**Log entry: density of states near the Fermi level and volume per atom of crystals that contain tantalum**

Below are the density of states near the Fermi level and volume per atom for 13 crystals that contain tantalum. I computed every value with r2SCAN in GPAW.

| crystal | DOS within 0.2 eV of the Fermi level (states/eV per atom) | volume per atom (Å³) |
|---|---|---|
| TaVWN3 (Amm2) | 0.41 | 9.9 |
| TiTaNbN3 (Imm2) | 0.38 | 10.3 |
| Ta4CN3 (Pm-3m) | 0.41 | 10.8 |
| ZrTa2C3 (P-3m1) | 0.27 | 11.7 |
| YTaN2 (P6_3/mmc) | 0.02 | 12.0 |
| TiTaSi2Ge2 (F222) | 0.27 | 15.1 |
| TaNbMo2P4 (Amm2) | 0.46 | 15.2 |
| TaRu3W4 (P4/mmm) | 0.86 | 15.4 |
| Ta3Si2Ge4 (C222) | 0.35 | 15.5 |
| TaAl2W3Mo2 (C2) | 0.30 | 15.6 |
| Ti2TaPd3Ge3 (Amm2) | 0.45 | 15.6 |
| TaP (WC type) | 0.14 | 15.8 |
| Ta3Nb5 (Pmmm) | 1.39 | 18.1 |

Ta3Nb5 has the largest volume per atom in the table (18.1 Å³), and TaVWN3 has the smallest volume per atom (9.9 Å³). I checked whether the density of states near the Fermi level tracks the volume per atom, and in this set it does not in any clear way. Averaged over the 4 crystals that contain nitrogen, the volume per atom is 10.8 Å³. For the rest it is 15.3 Å³.